### Density of states near the Fermi level, density and mean nearest-neighbour distance of crystals of space group R3m that contain carbon

The table lists the density of states near the Fermi level, density and mean nearest-neighbour distance of 18 crystals of space group R3m that contain carbon, calculated with r2SCAN in the unnamed plane-wave code.

| crystal | DOS within 0.2 eV of the Fermi level (states/eV per atom) | density (g/cm³) | mean nearest-neighbour distance (Å) |
|---|---|---|---|
| TiCrCN | 0.4 | 5.545 | 2.08 |
| Zr2Si3Ge3C2 | 0.5 | 4.719 | 2.18 |
| Hf2CN | 0.3 | 10.485 | 2.13 |
| Ta2Si3Ge3C2 | 0.5 | 7.166 | 2.17 |
| ZrTaSiC | 0.6 | 8.632 | 2.35 |
| LaB3C3 | 0.2 | 4.899 | 1.69 |
| Si7C | 0.0 | 2.448 | 2.18 |
| TiVSiC | 0.8 | 4.720 | 2.19 |
| HfTiC | 0.6 | 8.951 | 2.17 |
| Si5Ge4C | 0.0 | 3.841 | 2.27 |
| HfMoC | 0.6 | 11.180 | 2.16 |
| TaSiC2 | 0.4 | 7.892 | 1.96 |
| TaVWC2 | 0.6 | 12.770 | 2.12 |
| TaVC2 | 0.5 | 8.421 | 1.99 |
| Si3Ge4C | 0.1 | 4.239 | 2.25 |
| Nb2GaC | 0.4 | 7.709 | 2.34 |
| TiAlCN | 0.0 | 4.439 | 2.07 |
| ZrNbMoC2 | 0.3 | 7.619 | 2.20 |

With 2.35 Å, ZrTaSiC shows the largest mean nearest-neighbour distance of the crystals listed, whereas LaB3C3 shows the smallest mean nearest-neighbour distance, 1.69 Å. The density shows no systematic dependence on the mean nearest-neighbour distance among these crystals. With almost equal mean nearest-neighbour distance, 2.18 Å for Si7C and 2.17 Å for HfTiC, the two crystals still differ markedly in density, at 2.448 g/cm³ and 8.951 g/cm³.